### Ionisation energy, electron affinity and band gap of films with (11-20) faces

The table that follows gathers 11 films with (11-20) faces together with their ionisation energy, electron affinity and band gap. The values are not measured but calculated, with PW91 as implemented in VASP. The geometries come from an earlier relaxation with PBEsol.

```
crystal            crystal structure   film  ionisation energy (eV)  electron affinity (eV)  band gap (eV)
MgZnTe2(11-20)                   R3m  8.8 Å                   5.563                    3.42            2.1
ZnCdSe2(11-20)                  P3m1  8.3 Å                   5.860                    4.05            1.8
CdHgS2(11-20)                   P3m1  6.2 Å                   5.955                    4.24            1.7
GaInAs2(11-20)                   R3m  4.2 Å                   5.196                    3.64            1.6
Pb3TeSeS(11-20)                 P3m1  4.3 Å                   4.819                    3.30            1.5
ZnHgSeS(11-20)                  P3m1  8.0 Å                   5.679                    4.36            1.3
GaAlP2(11-20)                    R3m  9.6 Å                   5.575                    4.58            1.0
Ga5Sb2As2P(11-20)                R3m  8.2 Å                   4.832                    4.04            0.8
CaIn2P2(11-20)              P6_3/mmc  4.0 Å                   4.139                    3.48            0.7
AgInTe2(11-20)                   R3m  6.9 Å                   5.046                    4.65            0.4
VGaC2(11-20)                  P6_3mc  8.3 Å                   4.521                    4.13            0.4
```

A higher ionisation energy goes, in most cases, with a larger band gap. Consider CdHgS2(11-20) and MgZnTe2(11-20). The ionisation energy is 5.955 eV for CdHgS2(11-20) and 5.563 eV for MgZnTe2(11-20), so CdHgS2(11-20) has the higher ionisation energy. Its band gap, however, is smaller: 1.7 eV, as against 2.1 eV.